## Films with (11-20) faces: band gap and electron affinity

This exercise uses 8 films with (11-20) faces. Their band gap and electron affinity come from calculations with vdW-DF-cx in SIESTA. Structure relaxation was done earlier, with r2SCAN.

```
crystal	crystal structure	film	band gap (eV)	electron affinity (eV)
MgZnSeS(11-20)	R3m	6.0 Å	2.808	3.11
ScAl3N4(11-20)	P3m1	8.0 Å	2.543	2.32
GaBN2(11-20)	P3m1	8.6 Å	2.185	3.02
SiGeSn(11-20)	P3m1	4.2 Å, H-capped	1.992	2.92
Al4SbAs2P(11-20)	P3m1	8.2 Å	1.409	3.69
InP(11-20)	wurtzite	6.3 Å	1.292	4.18
Al2GaIn2As5(11-20)	R3m	8.3 Å	1.240	3.84
GaInP2(11-20)	P3m1	6.0 Å	1.098	4.33
```

- The band gap ranges from 1.098 eV for GaInP2(11-20) to 2.808 eV for MgZnSeS(11-20).
- There is a trend. A larger band gap tends to go with a smaller electron affinity.
- Not every pair follows the trend. Take MgZnSeS(11-20) and SiGeSn(11-20), with a band gap of 2.808 eV and 1.992 eV. The electron affinity values are 3.11 eV and 2.92 eV. So the electron affinity of MgZnSeS(11-20) is larger, against the trend.